Films that contain iron compared by density of states near the Fermi level and maximum atomic spin moment

The table below lists the density of states near the Fermi level and maximum atomic spin moment of 8 films that contain iron, as calculated with PBE in FLEUR MaX-R8.1. All structures used here were previously relaxed with PBEsol.

| crystal | crystal structure | film | DOS within 0.2 eV of the Fermi level (states/eV per atom) | max. spin moment of an atom (μB) |
|---|---|---|---|---|
| Fe2B(101) | I4/mcm | 8.0 Å | 0.784 | 2.47 |
| Fe3Ni(111) | Cu3Au type | 10.0 Å | 1.246 | 2.62 |
| FeCo(010) | Cmmm | 11.9 Å | 0.932 | 2.81 |
| FeMo2(11-20) | CdI2 type | 10.9 Å | 0.839 | 2.45 |
| MnFe2Ni3(110) | – | 10 Å, Mn at the surface | 0.801 | 3.70 |
| AlFe3(111) | Cu3Au type | 8.3 Å | 0.994 | 2.32 |
| FeNi2SiGe2(110) | – | 8 Å, Fe at the surface | 0.563 | 2.87 |
| Fe3Ge(111) | – | 8 Å, Fe at the surface | 0.660 | 2.31 |

The largest maximum atomic spin moment in the table belongs to MnFe2Ni3(110) (3.70 μB), the smallest to Fe3Ge(111) (2.31 μB). The values of the density of states near the Fermi level and of the maximum atomic spin moment appear largely unrelated in the present selection. Of the crystals listed, 3 contain nickel. Their maximum atomic spin moment averages 3.06 μB, while the remaining crystals average 2.47 μB.